### A table of maximum atomic spin moment and gap between filled and empty levels for point defects in crystals that contain silicon

The table lists the maximum atomic spin moment and gap between filled and empty levels of 9 point defects in crystals that contain silicon, calculated with HSE06 in the unnamed plane-wave code.

| crystal | crystal structure | defect | max. spin moment of an atom (μB) | gap between filled and empty levels (eV) |
|---|---|---|---|---|
| Si | Cmcm | Co-doped, cell of 60 atoms | 1.8 | 0.546 |
| SiC | P6_3mc | 4.17% Mo | 1.1 | 0.931 |
| SiN2 | Pa-3 | Co-doped, cell of 48 atoms | 1.0 | 2.004 |
| HfSiO4 | I4_1/amd | 25% V | 1.0 | 3.194 |
| Si2N2O | Cmc2_1 | far pair of Nb dopants, cell of 40 atoms | 0.5 | 1.883 |
| MgSiO3 | Pnma | As-doped, cell of 40 atoms | 0.3 | 1.971 |
| Mg2SiO4 | P-3m1 | Bi-doped, cell of 42 atoms | 0.3 | 1.606 |
| Cu2SiS3 | Cmc2_1 | Cd-doped, cell of 36 atoms | 0.2 | 0.943 |
| SiGe4SnN8 | I-4 | N vacancy (next to 2 Ge and 1 Si), cell of 27 atoms | 0.1 | 0.716 |

- The maximum atomic spin moment ranges from 0.1 μB for the N vacancy in SiGe4SnN8 to 1.8 μB for Co-doped Si.
- The maximum atomic spin moment does not follow the gap between filled and empty levels in any clear way for these crystals.
- A similar gap between filled and empty levels does not mean a similar maximum atomic spin moment here: SiC with 4.17% Mo and Cd-doped Cu2SiS3 have 0.931 eV and 0.943 eV, but 1.1 μB and 0.2 μB.